Lattice parameter b, lattice parameter c and effective electron mass of crystals of space group P-1 that contain oxygen

The following table covers 8 crystals of space group P-1 that contain oxygen and gives their lattice parameter b, lattice parameter c and effective electron mass as calculated with PBE in the unnamed code.

```
crystal	b (Å)	c (Å)	electron mass (mₑ)
CaAl2Ga2O7	7.949	8.0012	0.40
In2AsO5	6.584	7.0979	0.54
ZrHf3O8	6.386	7.2173	0.92
CaGe2O5	5.594	6.9852	0.34
Li2CuMo2O8	5.511	6.0642	1.54
SiGe2SnO8	5.359	5.3618	0.24
NaLiCu2O4	5.184	5.3010	0.78
Sc2Al4GaInO12	5.095	8.3047	0.37
```

At 1.54 mₑ, the effective electron mass of Li2CuMo2O8 is the largest in the set. SiGe2SnO8 has the smallest, 0.24 mₑ. In this set the lattice parameter b does not follow the effective electron mass in any clear way.